For 9 crystals of space group C2/m, mean nearest-neighbour distance and density were calculated with r2SCAN in VASP 6.6.1 and are tabulated below. Only the mean atomic mass is not a calculated quantity, as it is set by the formula.

| crystal | mean nearest-neighbour distance (Å) | density (g/cm³) | mean atomic mass (u) |
|---|---|---|---|
| Ti3SiO8 | 1.85 | 4.3 | 24.97 |
| Li2AlGaO4 | 1.97 | 4.3 | 21.82 |
| Sr2PtSeO6 | 1.98 | 6.0 | 54.53 |
| LaScAu2O4 | 2.07 | 8.0 | 80.23 |
| W3Mo5N8 | 2.16 | 11.8 | 71.46 |
| Ga2Se3 | 2.44 | 5.4 | 75.27 |
| Mg4Ni3 | 2.46 | 4.1 | 39.04 |
| Ni3Sn4 | 2.59 | 8.7 | 92.99 |
| LiNbSe3 | 2.60 | 4.9 | 67.35 |

- The density spans from 4.1 g/cm³ for Mg4Ni3 to 11.8 g/cm³ for W3Mo5N8.
- Where the mean atomic mass is higher, the density is usually higher too.
- This does not hold for LaScAu2O4 and W3Mo5N8. Although LaScAu2O4 has the higher mean atomic mass (80.23 u against 71.46 u), its density of 8.0 g/cm³ is lower than the 11.8 g/cm³ of W3Mo5N8.
- Despite heavier atoms, LaScAu2O4 is less dense than W3Mo5N8, since its volume per atom is 16.56 Å³ compared with 10.07 Å³ for W3Mo5N8.